**Calculated mean nearest-neighbour distance, density and density of states near the Fermi level of crystals of space group P3m1**

Using VASP 6.6.1 with LDA, we calculated the mean nearest-neighbour distance, density and density of states near the Fermi level of 7 crystals of space group P3m1. Here are the numbers. The mean atomic mass is not a calculated result. It follows directly from the formula. Volumes from LDA tend to come out a little smaller than measured ones, which makes the densities a little too high.

| crystal | mean nearest-neighbour distance (Å) | density (g/cm³) | DOS within 0.2 eV of the Fermi level (states/eV per atom) | mean atomic mass (u) |
|---|---|---|---|---|
| PdTeSe | 2.5841 | 8.3 | 0.4 | 104.33 |
| MgMn2BiSb | 2.5643 | 8.0 | 1.1 | 92.98 |
| SiGe3Sn2 | 2.5301 | 5.2 | 0.1 | 80.57 |
| Al3NiCu | 2.4051 | 5.0 | 0.2 | 40.64 |
| HfTaNbC3 | 2.2259 | 12.1 | 0.3 | 81.40 |
| ZrVSnC | 2.1562 | 6.2 | 1.1 | 68.22 |
| Zn2CuO3 | 1.9269 | 6.0 | 0.5 | 40.38 |

Looking at the density, HfTaNbC3 comes out on top with 12.1 g/cm³, and Al3NiCu comes last with 5.0 g/cm³. On the whole, the mean atomic mass goes up with the density: where the density is higher, the mean atomic mass is mostly higher too. One exception is HfTaNbC3 compared with PdTeSe: HfTaNbC3 has the higher density of the two (12.1 g/cm³ against 8.3 g/cm³), yet its mean atomic mass is lower (81.40 u against 104.33 u). PdTeSe has the heavier atoms but still the lower density, since they are spread over 21.0 Å³ per atom, compared with 11.2 Å³ in HfTaNbC3.